**Young's modulus, elastic constant C44, elastic constant C12 and longitudinal speed of sound across a set of crystals of three elements**

The table lists Young's modulus, elastic constant C44, elastic constant C12 and longitudinal speed of sound for 10 crystals of three elements, all calculated with PBEsol in VASP.

```
crystal               Young's modulus (GPa)  C44 (GPa)  C12 (GPa)  longitudinal speed of sound (km/s)
VFeBi (half-Heusler)                   83.5       12.5      102.3                                4.34
Na2PtH6 (Fm-3m)                        41.3       18.2       15.5                                3.32
ZrCdO3 (R32)                          113.1       38.0      149.3                                5.71
YNiBi (half-Heusler)                  137.7       46.7       43.2                                4.25
Sn3TeSe2 (P-3m1)                       77.0       50.5       26.4                                3.83
YGaN2 (R-3m)                          126.3       61.7      146.0                                6.13
ThAl8Pd4 (I4/mmm)                     189.8       64.4       82.2                                5.85
Sc4InN5 (I4/mmm)                      349.3      146.3       89.7                                8.67
ZrHfC2 (P-6m2)                        374.6      192.0      130.0                                6.73
Ti3CN2 (P-3m1)                        497.5      221.4      146.0                               10.23
```

Crystals with a higher longitudinal speed of sound mostly have a higher Young's modulus as well, though not without exceptions. ZrCdO3 runs against this: its longitudinal speed of sound is higher than that of YNiBi (5.71 km/s against 4.25 km/s), yet its Young's modulus, 113.1 GPa, is lower than the 137.7 GPa of YNiBi. The 3 crystals that contain nitrogen have a mean longitudinal speed of sound of 8.34 km/s, the others one of 4.86 km/s. At the top of the range, Ti3CN2 reaches a longitudinal speed of sound of 10.23 km/s. At the bottom stands Na2PtH6 with 3.32 km/s.